# A survey of electron affinity, minimum direct gap and ionisation energy in films with (100) faces that contain oxygen

Below, 10 films with (100) faces that contain oxygen are compared by their electron affinity, minimum direct gap and ionisation energy, each calculated with HSE06@PBE as implemented in GPAW. The geometries were taken from an earlier relaxation carried out with PBEsol.

```
crystal         crystal structure    film  electron affinity (eV)  minimum direct gap (eV)  ionisation energy (eV)
RbNaLi2O2(100)             Pmn2_1   5.2 Å                     1.2                    2.725                     3.9
HfO2(100)                  Pca2_1  10.5 Å                     1.5                    3.576                     5.1
Nb2O5(100)                   C2/m   6.4 Å                     3.1                    4.920                     7.0
ZrO2(100)                P4_2/nmc   7.2 Å                     1.7                    5.428                     7.1
MgSiO3(100)                  C2/m  10.3 Å                     2.9                    5.038                     7.9
LaTaSi2O8(100)              I-4m2   3.4 Å                     4.2                    3.813                     7.9
BeO(100)                 P4_2/mnm  11.5 Å                     0.9                    7.389                     8.3
SnO2(100)                P4_2/mnm   7.2 Å                     6.2                    3.297                     9.2
MgAs2O6(100)             P4_2/mnm   8.9 Å                     6.1                    3.445                     9.6
SnSiO4(100)                   I-4   7.9 Å                     4.9                    4.902                     9.8
```

Among these crystals, SnSiO4(100) has the highest ionisation energy at 9.8 eV, while RbNaLi2O2(100) has the lowest at 3.9 eV. Looking down the table, the crystals with a higher ionisation energy mostly show a larger electron affinity as well. BeO(100) does not fit this tendency: its ionisation energy is higher than that of Nb2O5(100) (8.3 eV against 7.0 eV), yet its electron affinity is smaller (0.9 eV against 3.1 eV).